The table lists the Young's modulus, formation energy and transverse speed of sound of 14 crystals that contain oxygen, calculated with WC in SIESTA. The mean atomic mass is taken from the formula, so it is not an output of the calculations.

\begin{tabular}{lrrrrr}
\hline
crystal & structure & Young's modulus (GPa) & formation energy (eV/atom) & transverse speed of sound (km/s) & mean atomic mass (u) \\
\hline
SrSb2O6 & P-31m & 115.90 & -1.91 & 2.9 & 47.5 \\
BaLi2O2 & I4\_1/amd & 78.59 & -2.09 & 2.8 & 36.6 \\
ScGaO3 & R-3c & 191.34 & -2.72 & 4.0 & 32.5 \\
ZnCdO2 & Pmc2\_1 & 56.41 & -1.37 & 1.8 & 52.4 \\
Sn2SeO3 & R-3m & 106.06 & -1.24 & 2.7 & 60.7 \\
Zn3CdO4 & Amm2 & 73.76 & -1.44 & 2.1 & 46.6 \\
RuWO4 & Cmmm & 288.12 & -1.67 & 3.5 & 58.2 \\
NbAlO4 & P2/c & 244.70 & -2.92 & 4.3 & 30.6 \\
Zr2N2O & I4/mmm & 100.94 & -2.38 & 2.9 & 45.3 \\
MgZnCd2O4 & P-4m2 & 61.87 & -1.58 & 2.0 & 47.3 \\
Li2PbO2 & C2/c & 33.15 & -1.49 & 1.5 & 50.6 \\
HfWO5 & Pmma & 225.08 & -2.83 & 3.2 & 63.2 \\
Ba2BiSbCl2O4 & Amm2 & 57.08 & -2.18 & 1.9 & 74.0 \\
CuO & P4\_2/mmc & 52.02 & -0.59 & 1.7 & 39.8 \\
\hline
\end{tabular}

The highest transverse speed of sound belongs to NbAlO4, at 4.3 km/s, while Li2PbO2 has the lowest, at 1.5 km/s. As a tendency, the transverse speed of sound increases with the Young's modulus, so crystals with a higher Young's modulus mostly show a higher transverse speed of sound. Sn2SeO3 and BaLi2O2 break the pattern. The Young's modulus is 106.06 GPa for Sn2SeO3 and 78.59 GPa for BaLi2O2, yet the transverse speed of sound of Sn2SeO3, 2.7 km/s, is lower than the 2.8 km/s of BaLi2O2.